Calculated substitution energy and gap between filled and empty levels of selenium-doped crystals

For 17 selenium-doped crystals, the table gives substitution energy and gap between filled and empty levels. The values come from rVV10 calculations that I run in the unnamed plane-wave code.

```
crystal   crystal structure                                                              defect  substitution energy (eV)  gap between filled and empty levels (eV)
InSbS                  C2/m                                          Se-doped, cell of 36 atoms                       0.3                                     0.634
WMo3S8                P-6m2                                          Se-doped, cell of 36 atoms                       0.7                                     0.753
ZrI2Cl2                P2/c                                          Se-doped, cell of 30 atoms                       2.4                                     0.200
MgCl2             CdI2 type  Se-doped, +1% biaxial strain in the (0001) plane, cell of 54 atoms                       3.4                                     0.473
SiS2              CdI2 type                                          Se-doped, cell of 54 atoms                       0.7                                     1.185
InSbTe2S                R3m                                          Se-doped, cell of 35 atoms                      -0.2                                     0.051
Bi2Te3                 R-3m                                          Se-doped, cell of 35 atoms                      -0.2                                     0.197
Zn2In2S5                R3m                                          Se-doped, cell of 36 atoms                       0.5                                     0.000
MnCl2                  R-3m                                          Se-doped, cell of 36 atoms                       2.0                                     0.039
Pb3I5Br                P3m1                                          Se-doped, cell of 36 atoms                       2.0                                     0.000
Mo4Te5S3                 Cm                                          Se-doped, cell of 24 atoms                       0.5                                     0.501
SrBi2O4                C2/m                                          Se-doped, cell of 28 atoms                       2.4                                     2.146
WMo3Te8               P-6m2                                          Se-doped, cell of 36 atoms                      -0.5                                     0.640
SnSb2Te4               R-3m                                          Se-doped, cell of 28 atoms                      -0.1                                     0.149
Sb2Te3                 R-3m                                          Se-doped, cell of 35 atoms                       1.1                                     0.000
WS2                P6_3/mmc                                          Se-doped, cell of 24 atoms                       0.7                                     0.921
BeCl2                  Ibam                                          Se-doped, cell of 30 atoms                       3.0                                     0.971
```

The substitution energy ranges from -0.5 eV for Se-doped WMo3Te8 up to 3.4 eV for Se-doped MgCl2. Here the substitution energy and the gap between filled and empty levels seem unrelated, at least in any way the table makes clear.

These are neutral defects, and the energies count atoms as exchanged with the pure elements.